Computed elastic constant C44, mean nearest-neighbour distance and Young's modulus for a set of crystals of three elements

We start with 13 crystals of three elements. Their elastic constant C44, mean nearest-neighbour distance and Young's modulus were calculated with PET-OMat-S in UPET, and the table shows the results.

| crystal | structure | C44 (GPa) | mean nearest-neighbour distance (Å) | Young's modulus (GPa) |
|---|---|---|---|---|
| BaMnPb2 | I4/mmm | 8 | 3.146 | 27 |
| ZrHfIn6 | I4mm | 23 | 3.112 | 85 |
| NaInTe2 | R-3m | 15 | 3.094 | 38 |
| Sr2Zn5Cd5 | P-6m2 | 20 | 2.869 | 41 |
| In2NiAg | Heusler | 21 | 2.865 | 44 |
| AlGaBi2 | I-42d | 27 | 2.799 | 52 |
| TaNbMo3 | R3m | 99 | 2.754 | 220 |
| Ba2SrSi6 | P-3m1 | 49 | 2.719 | 87 |
| Al4CuRh5 | P4/mmm | 107 | 2.562 | 246 |
| LiAlS2 | R-3m | 29 | 2.479 | 108 |
| Mn3Fe8Co | R32 | 111 | 2.410 | 303 |
| Al2Ni7Ge2 | P-6m2 | 40 | 2.371 | 151 |
| HfSiC2 | P-4m2 | 4 | 2.003 | 78 |

The elastic constant C44 is highest for Mn3Fe8Co (111 GPa) and lowest for HfSiC2 (4 GPa). If you sort the table by Young's modulus, you will find that a higher Young's modulus generally means a higher elastic constant C44. Look at HfSiC2 and Sr2Zn5Cd5 to see that the rule is not strict: HfSiC2 has a higher Young's modulus (78 GPa against 41 GPa), but a lower elastic constant C44 (4 GPa against 20 GPa).